Tin-doped crystals: substitution energy and density of states near the Fermi level

Calculated with PBEsol in GPAW 26.7.0, the substitution energy and density of states near the Fermi level of 18 tin-doped crystals are summarized in the following table.

<table>
<tr><th>crystal</th><th>crystal structure</th><th>defect</th><th>substitution energy (eV)</th><th>DOS within 0.4 eV of the Fermi level (states/eV per atom)</th></tr>
<tr><td>Al4Ag</td><td>P-6m2</td><td>Sn-doped, cell of 40 atoms</td><td>0.62</td><td>0.4</td></tr>
<tr><td>HfTiCO</td><td>R3m</td><td>Sn-doped, cell of 28 atoms</td><td>4.50</td><td>0.3</td></tr>
<tr><td>Cu2Sb</td><td>P4/nmm</td><td>Sn-doped, cell of 24 atoms</td><td>-0.07</td><td>0.3</td></tr>
<tr><td>ZrHg3</td><td>Cu3Au type</td><td>Sn-doped, cell of 32 atoms</td><td>1.11</td><td>0.6</td></tr>
<tr><td>ZrTiAs2</td><td>P-6m2</td><td>Sn-doped, cell of 32 atoms</td><td>1.76</td><td>0.4</td></tr>
<tr><td>NiS2</td><td>Pa-3</td><td>Sn-doped, cell of 24 atoms</td><td>1.44</td><td>0.7</td></tr>
<tr><td>AlBSb2</td><td>P3m1</td><td>Sn-doped, cell of 36 atoms</td><td>-0.22</td><td>0.1</td></tr>
<tr><td>TiNbCo4</td><td>F-43m</td><td>Sn-doped, cell of 24 atoms</td><td>0.30</td><td>1.4</td></tr>
<tr><td>CaCuSb</td><td>P6_3/mmc</td><td>Sn-doped, cell of 24 atoms</td><td>0.71</td><td>0.2</td></tr>
<tr><td>Na2Mn2SbAs</td><td>P4mm</td><td>Sn-doped, cell of 24 atoms</td><td>0.61</td><td>0.6</td></tr>
<tr><td>GaInSbAs</td><td>R3m</td><td>Sn-doped, cell of 28 atoms</td><td>0.48</td><td>0.2</td></tr>
<tr><td>TaC</td><td>rock salt</td><td>Sn-doped, cell of 32 atoms</td><td>5.46</td><td>0.3</td></tr>
<tr><td>Ca3Ga8</td><td>Immm</td><td>Sn-doped, cell of 33 atoms</td><td>0.08</td><td>0.3</td></tr>
<tr><td>MoC</td><td>NiAs type</td><td>Sn-doped, cell of 36 atoms</td><td>4.35</td><td>0.4</td></tr>
<tr><td>Ti3Al5</td><td>Pmmm</td><td>Sn-doped, cell of 32 atoms</td><td>0.14</td><td>0.6</td></tr>
<tr><td>Nb3In</td><td>Pm-3n</td><td>Sn-doped, cell of 32 atoms</td><td>-0.77</td><td>1.3</td></tr>
<tr><td>WGe2</td><td>I4/mmm</td><td>Sn-doped, cell of 27 atoms</td><td>0.95</td><td>0.3</td></tr>
<tr><td>TiNbAl6</td><td>P4/mmm</td><td>Sn-doped, cell of 32 atoms</td><td>0.90</td><td>0.3</td></tr>
</table>

The substitution energy ranges from -0.77 eV for Sn-doped Nb3In to 5.46 eV for Sn-doped TaC. Comparing the density of states near the Fermi level with the substitution energy across the table reveals no clear trend. The 3 crystals that contain carbon have a mean substitution energy of 4.77 eV, compared with 0.54 eV for the rest.

The defects are neutral, and their energies refer to atoms exchanged with the pure elements.